Here we present change in volume per atom, density of states near the Fermi level and distance to the site's neighbours for 10 point defects in crystals that contain tin, all calculated with r2SCAN in the unnamed plane-wave code.

```json
[
  {"crystal": "CuPd2Sn", "crystal structure": "P4/mmm", "defect": "25% Pb", "change in volume (%)": 1.5, "DOS within 0.4 eV of the Fermi level (states/eV per atom)": 0.385, "mean distance to neighbours (Å)": 2.839},
  {"crystal": "CuSn", "crystal structure": "NiAs type", "defect": "12.5% In", "change in volume (%)": -0.5, "DOS within 0.4 eV of the Fermi level (states/eV per atom)": 0.325, "mean distance to neighbours (Å)": 2.717},
  {"crystal": "Cu8Ag3AuSn4", "crystal structure": "Cm", "defect": "Pt-doped, cell of 32 atoms", "change in volume (%)": -0.6, "DOS within 0.4 eV of the Fermi level (states/eV per atom)": 0.282, "mean distance to neighbours (Å)": 2.785},
  {"crystal": "Sr2RuSnO6", "crystal structure": "I4/m", "defect": "Pb-doped, cell of 40 atoms", "change in volume (%)": 1.7, "DOS within 0.4 eV of the Fermi level (states/eV per atom)": 0.207, "mean distance to neighbours (Å)": 2.200},
  {"crystal": "CuAu3Sn4", "crystal structure": "P-3m1", "defect": "As-doped, cell of 32 atoms", "change in volume (%)": -0.7, "DOS within 0.4 eV of the Fermi level (states/eV per atom)": 0.331, "mean distance to neighbours (Å)": 2.737},
  {"crystal": "Sn", "crystal structure": "I4/mmm", "defect": "12.5% Pb", "change in volume (%)": 2.3, "DOS within 0.4 eV of the Fermi level (states/eV per atom)": 0.530, "mean distance to neighbours (Å)": 3.334},
  {"crystal": "Li7Sn2", "crystal structure": "Cmmm", "defect": "Cd-doped, cell of 36 atoms", "change in volume (%)": 0.5, "DOS within 0.4 eV of the Fermi level (states/eV per atom)": 0.228, "mean distance to neighbours (Å)": 3.091},
  {"crystal": "AuSn", "crystal structure": "NiAs type", "defect": "6.25% Y", "change in volume (%)": 0.5, "DOS within 0.4 eV of the Fermi level (states/eV per atom)": 0.341, "mean distance to neighbours (Å)": 2.953},
  {"crystal": "CdSnTe3", "crystal structure": "R3m", "defect": "14.3% Sb", "change in volume (%)": 0.2, "DOS within 0.4 eV of the Fermi level (states/eV per atom)": 0.513, "mean distance to neighbours (Å)": 3.111},
  {"crystal": "Na6ZnSn2", "crystal structure": "C2/m", "defect": "25% Sb", "change in volume (%)": -0.9, "DOS within 0.4 eV of the Fermi level (states/eV per atom)": 0.200, "mean distance to neighbours (Å)": 2.619}
]
```

The distance to the site's neighbours ranges from 2.200 Å for Pb-doped Sr2RuSnO6 to 3.334 Å for Sn with 12.5% Pb. Crystals with a larger distance to the site's neighbours tend to have a higher density of states near the Fermi level as well. The trend does not hold for Cd-doped Li7Sn2 and As-doped CuAu3Sn4. Although Cd-doped Li7Sn2 has the larger distance to the site's neighbours (3.091 Å versus 2.737 Å), its density of states near the Fermi level of 0.228 states/eV per atom is lower than the 0.331 states/eV per atom of As-doped CuAu3Sn4. Cd-doped Li7Sn2 and CdSnTe3 with 14.3% Sb have nearly the same distance to the site's neighbours (3.091 Å and 3.111 Å) but clearly different densities of states near the Fermi level (0.228 states/eV per atom and 0.513 states/eV per atom).